Calculated maximum atomic spin moments of crystals of two elements

The following entries cover 17 crystals of two elements. Their maximum atomic spin moments are calculated values, obtained with WC in FLEUR MaX-R8.1. Structural relaxation had been carried out earlier with PBEsol. The mean atomic mass is not a calculated result but follows directly from the formula.

| crystal | mean atomic mass (u) | max. spin moment of an atom (μB) |
|---|---|---|
| TiF2 (fluorite) | 29 | 1.57 |
| V5Si3 (P6_3/mcm) | 42 | 0.00 |
| MoO2 (fluorite) | 43 | 1.51 |
| Fe2Ni (cubic Laves) | 57 | 1.94 |
| CoNi (R-3m) | 59 | 1.66 |
| Co3Cu (P4/mmm) | 60 | 1.62 |
| CoCu (R-3m) | 61 | 1.55 |
| VZn3 (Fmmm) | 62 | 1.92 |
| VSe (Cmcm) | 65 | 2.04 |
| MnSe (R-3m) | 67 | 4.11 |
| Gd2O3 (P-4m2) | 72 | 6.87 |
| TaFe3 (Fm-3m) | 87 | 2.56 |
| MnPd5 (Cmmm) | 98 | 3.84 |
| Rh3Ru5 (Im-3m) | 102 | 0.36 |
| MnPt (CsCl type) | 125 | 3.79 |
| GdSn3 (Cu3Au type) | 128 | 6.85 |
| EuPb3 (P4/mmm) | 193 | 6.75 |

Of the crystals listed, Gd2O3 has the largest maximum atomic spin moment, at 6.87 μB, and V5Si3 the smallest, at 0.00 μB. A higher mean atomic mass generally goes with a larger maximum atomic spin moment in this table, with some exceptions.

The tendency does not hold for Rh3Ru5 and Fe2Ni. With a mean atomic mass of 102 u, Rh3Ru5 exceeds Fe2Ni (57 u), while its maximum atomic spin moment of 0.36 μB is smaller than the 1.94 μB of Fe2Ni. MnPt and Gd2O3 also depart from the tendency: MnPt has the higher mean atomic mass (125 u against 72 u), yet its maximum atomic spin moment of 3.79 μB is smaller than the 6.87 μB of Gd2O3.